The table lists the surface energy and mean nearest-neighbour distance of 20 films with (110) faces that contain silicon, calculated with MACE-MPA-0 in MACE.

| crystal | crystal structure | film | surface energy (J/m²) | mean nearest-neighbour distance (Å) |
|---|---|---|---|---|
| SrSi2(110) | I4_1/amd | 4.7 Å | 0.7 | 2.625 |
| Pt2SiGe(110) | P4mm | 9.8 Å | 0.7 | 2.481 |
| TiVSi2Ge2(110) | F222 | 6.3 Å | 1.7 | 2.468 |
| HfPtSi(110) | Pnma | 10.0 Å | 2.0 | 2.533 |
| Cr3Si(110) | Fm-3m | 8.0 Å | 2.5 | 2.418 |
| FeSi(110) | CsCl type | 13.5 Å | 1.7 | 2.363 |
| NiPtSiGe(110) | P4mm | 9.4 Å | 0.8 | 2.449 |
| W2MoSi6(110) | Fmmm | 7.9 Å | 2.4 | 2.472 |
| RuSi(110) | CsCl type | 8.2 Å | 1.7 | 2.503 |
| Fe3Si(110) | Fm-3m | 7.8 Å | 2.2 | 2.412 |
| TiNbSi4(110) | F222 | 4.1 Å | 1.9 | 2.516 |
| TiNiSi(110) | half-Heusler | 3.9 Å | 2.0 | 2.263 |
| BeOs2Si(110) | Heusler | 6.1 Å | 2.3 | 2.448 |
| ThSi2(110) | I4_1/amd | 4.3 Å | 1.1 | 2.634 |
| ScVSi4(110) | F222 | 8.4 Å | 1.7 | 2.496 |
| MnAlCoSi(110) | F-43m | 5.9 Å | 1.5 | 2.404 |
| W2Si3Ge(110) | P4mm | 6.9 Å | 1.7 | 2.568 |
| Lu2Si2O7(110) | C2/m | 10.6 Å | 1.0 | 1.737 |
| LiSi2N3(110) | Cmc2_1 | 13.8 Å | 1.8 | 1.767 |
| ZrTiSi4(110) | F222 | 8.6 Å | 2.0 | 2.548 |

The surface energy and the mean nearest-neighbour distance show no clear relation in this table. Of these crystals, ThSi2(110) has the largest mean nearest-neighbour distance, at 2.634 Å, and Lu2Si2O7(110) the smallest mean nearest-neighbour distance, at 1.737 Å.